### Computed values of maximum atomic spin moment and gap between filled and empty levels for point defects in crystals that contain oxygen

Listed below are the maximum atomic spin moment and gap between filled and empty levels of 6 point defects in crystals that contain oxygen. None of the values is taken from experiment: each was calculated with LDA, with CP2K used for the runs. Prior to these calculations, each crystal structure was relaxed with rev-vdW-DF2.

\begin{tabular}{lrrrr}
\hline
crystal & crystal structure & defect & max. spin moment of an atom (μB) & gap between filled and empty levels (eV) \\
\hline
PbHClO & Pnma & Sb-doped, cell of 32 atoms & 0.8 & 0.4 \\
MnH2O2 & C2/m & H vacancy, cell of 29 atoms & 4.8 & 0.1 \\
NiH2O2 & P-3m1 & 8.33\% N, +0.75\% biaxial strain in the (0001) plane & 1.6 & 0.0 \\
CrBrO & Pmmn & Cr vacancy, cell of 23 atoms & 2.8 & 0.0 \\
SiGeO4 & P-4m2 & Si vacancy, cell of 23 atoms & 1.0 & 0.0 \\
CrInCl2O2 & Pmm2 & Zn-doped, cell of 24 atoms & 2.8 & 0.0 \\
\hline
\end{tabular}

The maximum atomic spin moment ranges from 0.8 μB for Sb-doped PbHClO to 4.8 μB for the H vacancy in MnH2O2. If the crystals are sorted by gap between filled and empty levels, the values of maximum atomic spin moment show no recognisable trend.